**The maximum zone-centre phonon frequency without LO shift, formation energy, minimum optical phonon frequency and volume per atom of crystals of space group Amm2 from calculation**

Calculated values of maximum zone-centre phonon frequency without LO shift, formation energy, minimum optical phonon frequency and volume per atom for 12 crystals of space group Amm2 are collected in the table. All calculations used PET-MAD-S 1.6+D3(BJ) and were run in UPET.

| crystal | max. phonon at Γ, no LO shift (cm⁻¹) | formation energy (eV/atom) | min. optical phonon at Γ (cm⁻¹) | volume per atom (Å³) |
|---|---|---|---|---|
| MoGeP2F4 | 672 | -1.22 | -88.1 | 20.8 |
| AlB5Sb6 | 802 | 0.84 | -157.3 | 23.9 |
| Al4SbAs3 | 376 | -0.47 | 55.9 | 24.1 |
| MoSiN2F4 | 1235 | -2.06 | 56.3 | 14.2 |
| In4SbP3 | 313 | -0.27 | 37.7 | 27.4 |
| K4Ag2BiAs | 207 | -0.46 | 56.3 | 31.6 |
| MoGeN2F4 | 1211 | -1.64 | 63.1 | 14.8 |
| Mg3Cd5Te8 | 281 | -0.74 | 28.5 | 33.9 |
| GaB5P2N4 | 1420 | -0.37 | -82.5 | 11.8 |
| Al2B4AsN5 | 1674 | -0.36 | -172.2 | 13.1 |
| ScNbF8 | 721 | -3.65 | 79.3 | 11.8 |
| AlGa2B3N6 | 1490 | -0.67 | -144.3 | 11.8 |

The 5 crystals that contain nitrogen have a mean volume per atom of 13.1 Å³, the others one of 24.8 Å³. The maximum zone-centre phonon frequency without LO shift broadly decreases as the volume per atom increases across the table. One departure from this trend concerns MoSiN2F4 and ScNbF8. Although the volume per atom of MoSiN2F4 is larger (14.2 Å³ versus 11.8 Å³), its maximum zone-centre phonon frequency without LO shift is higher (1235 cm⁻¹ versus 721 cm⁻¹).

In the table of phonon frequencies, a negative value marks an imaginary frequency, which shows that the structure is not stable in this form.